### Computed density, volume per atom and maximum atomic spin moment for crystals that contain oxygen

Calculations with PBE in SIESTA have now been completed for 9 crystals that contain oxygen, and the table presents the resulting density, volume per atom and maximum atomic spin moment.

```
crystal    structure  density (g/cm³)  volume per atom (Å³)  max. spin moment of an atom (μB)
Ca2RuO4       I4/mmm             4.53                12.836                             0.201
TaRuO4          Cmmm             8.36                11.459                             0.723
Sr2RhS2O2     I4/mmm             4.92                18.058                             0.725
VWO5            Pmma             6.58                11.344                             0.835
VO2           I4/mmm             1.93                23.802                             1.006
RuSnPb2O6       I4/m             8.88                13.658                             1.323
Sr2RuSnO6     P4/mcc             6.15                13.259                             1.396
MnCrO4          Cmmm             4.98                 9.501                             2.453
Sr2TiMnO6     P4/mmm             5.26                11.810                             2.637
```

A comparison of volume per atom and maximum atomic spin moment across the table reveals no clear trend. The largest maximum atomic spin moment in the table belongs to Sr2TiMnO6 (2.637 μB), the smallest to Ca2RuO4 (0.201 μB).